Using the unnamed code and r2SCAN+D4, we calculated the band gap, electron affinity and ionisation energy of 7 films that contain nitrogen, and the table that follows lists them for each crystal.

```
crystal        crystal structure    film  band gap (eV)  electron affinity (eV)  ionisation energy (eV)
Sr2NF(001)                 Fd-3m   7.9 Å          1.078                     1.4                    2.48
Si3N4(0001)               P6_3/m   4.4 Å          1.687                     4.3                    5.99
Al2BN3(100)               Cmc2_1   4.5 Å          2.232                     2.4                    4.63
In3P2N(11-20)               P3m1   5.9 Å          0.786                     4.4                    5.20
Ga5AsP3N(100)               Imm2   7.5 Å          0.786                     4.3                    5.13
Ga2PN(11-20)                P3m1   7.0 Å          1.422                     4.1                    5.50
CsCN(010)                   Amm2  14.4 Å          4.795                     1.2                    6.00
```

If we split the table into the 3 crystals that contain phosphorus and the remaining ones, the mean band gap is 0.998 eV for the first group and 2.448 eV for the second. If you plot the band gap against the electron affinity, most points follow a falling trend, so a larger electron affinity usually means a smaller band gap. You can see an exception in Si3N4(0001) and Sr2NF(001): Si3N4(0001) has the larger electron affinity of the two, 4.3 eV compared with 1.4 eV, and still its band gap (1.687 eV) is larger than that of Sr2NF(001) (1.078 eV).